A table of minimum direct gaps for crystals that contain carbon

I calculated the minimum direct gaps of 19 crystals that contain carbon with WC. The program used was SIESTA 5.4.2. The results are collected in the table. The structures used here come from an earlier relaxation with PBEsol. The mean atomic mass column was not calculated. It comes from the formula of each crystal.

<table>
<tr><th>crystal</th><th>minimum direct gap (eV)</th><th>mean atomic mass (u)</th></tr>
<tr><td>SiCO4 (P2)</td><td>6.5</td><td>17.3</td></tr>
<tr><td>SiCO4 (P2_1)</td><td>6.4</td><td>17.3</td></tr>
<tr><td>HfSiC2 (P3m1)</td><td>1.0</td><td>57.6</td></tr>
<tr><td>SiC (zinc blende)</td><td>4.5</td><td>20.0</td></tr>
<tr><td>SnC (zinc blende)</td><td>1.1</td><td>65.4</td></tr>
<tr><td>Na3AlSeC (Ima2)</td><td>0.9</td><td>31.2</td></tr>
<tr><td>Al4C3 (R-3m)</td><td>1.9</td><td>20.6</td></tr>
<tr><td>Na4PdPtC4 (P-3m1)</td><td>0.6</td><td>44.2</td></tr>
<tr><td>Ge2CO6 (C2)</td><td>3.7</td><td>28.1</td></tr>
<tr><td>CaPCN (R3m)</td><td>1.7</td><td>24.3</td></tr>
<tr><td>SnC (P6_3mc)</td><td>1.1</td><td>65.4</td></tr>
<tr><td>Si4SnC5 (R3m)</td><td>2.0</td><td>29.1</td></tr>
<tr><td>HfSi4C5 (R3m)</td><td>1.3</td><td>35.1</td></tr>
<tr><td>Cs4PdPtC4 (P-3m1)</td><td>1.6</td><td>88.1</td></tr>
<tr><td>ZrSiC2 (P3m1)</td><td>0.6</td><td>35.8</td></tr>
<tr><td>Si2CSO (Cc)</td><td>2.7</td><td>23.2</td></tr>
<tr><td>Si4GeC5 (R3m)</td><td>2.6</td><td>24.5</td></tr>
<tr><td>GeCO4 (P2)</td><td>3.8</td><td>24.8</td></tr>
<tr><td>CaSbCN (R3m)</td><td>0.7</td><td>47.0</td></tr>
</table>

The mean atomic mass and the minimum direct gap seem to move in opposite directions. There may be exceptions to this. Comparing Cs4PdPtC4 and ZrSiC2 shows an exception. The mean atomic mass is higher for Cs4PdPtC4 (88.1 u) than for ZrSiC2 (35.8 u). The minimum direct gap, however, is larger for Cs4PdPtC4 (1.6 eV) than for ZrSiC2 (0.6 eV). The mean minimum direct gap differs between two groups. It is 4.6 eV for the 5 crystals that contain oxygen. It is 1.5 eV for the others.